### Survey of crystals that contain tin with respect to bulk modulus and elastic constant C44

The table below lists the bulk modulus and elastic constant C44 of 8 crystals that contain tin, calculated with MACE-MPA-0 in MACE. Unlike the other columns, the mean atomic mass is derived from the formula alone and was not calculated.

```
crystal              mean atomic mass (u)  bulk modulus (GPa)  C44 (GPa)
SnSe (rock salt)                     98.8                47.7       10.4
Mg2CdSnSe4 (P4/mmm)                  74.5                56.6       21.6
Ge3Sn (P-4m2)                        84.1                57.0       33.5
ZnSnAs2 (I-42d)                      83.5                59.7       33.5
Na2SrSnO4 (P-6m2)                    39.5                61.6       40.7
Cd4SiSnO8 (I-4)                      51.7                69.4       24.0
LiMgPdSn (F-43m)                     64.1                71.5       56.6
KLaSn2O6 (Fm-3m)                     51.1               144.2       76.6
```

The bulk modulus ranges from 47.7 GPa for SnSe to 144.2 GPa for KLaSn2O6. In general, the bulk modulus is higher where the elastic constant C44 is higher, with some exceptions. One departure from the trend concerns Ge3Sn and Cd4SiSnO8. With an elastic constant C44 of 33.5 GPa, Ge3Sn lies above Cd4SiSnO8 at 24.0 GPa, but its bulk modulus, 57.0 GPa, is lower than that of Cd4SiSnO8, 69.4 GPa. Dividing the table into the 3 crystals that contain oxygen and the remainder gives mean bulk moduli of 91.7 GPa and 58.5 GPa, respectively.